Using the unnamed code at the r2SCAN level, we obtained the Poisson's ratio, shear modulus and volume per atom of 7 crystals that contain silver, as listed below.

| crystal | structure | Poisson's ratio | shear modulus (GPa) | volume per atom (Å³) |
|---|---|---|---|---|
| LiTa2AgO6 | R32 | 0.29 | 81 | 11.5 |
| AgSbO3 | Fd-3m | 0.29 | 74 | 13.6 |
| YAgGe | P-62m | 0.24 | 57 | 20.7 |
| TiAlAg2 | P4/mmm | 0.32 | 48 | 16.6 |
| In3Ag3Te5Se | Cm | 0.34 | 21 | 26.5 |
| Li2Ag2SO | Immm | 0.42 | 8 | 17.1 |
| Ca2GaAgSe4 | I-42m | 0.44 | 6 | 30.0 |

Across the table, shear modulus and Poisson's ratio broadly move in opposite directions. For LiTa2AgO6 and YAgGe, the trend does not hold: the shear modulus is 81 GPa for LiTa2AgO6 and 57 GPa for YAgGe, whereas the Poisson's ratio is 0.29 and 0.24, respectively, so the Poisson's ratio of LiTa2AgO6 is higher. Of all entries, Ca2GaAgSe4 has the highest Poisson's ratio (0.44) and YAgGe the lowest (0.24).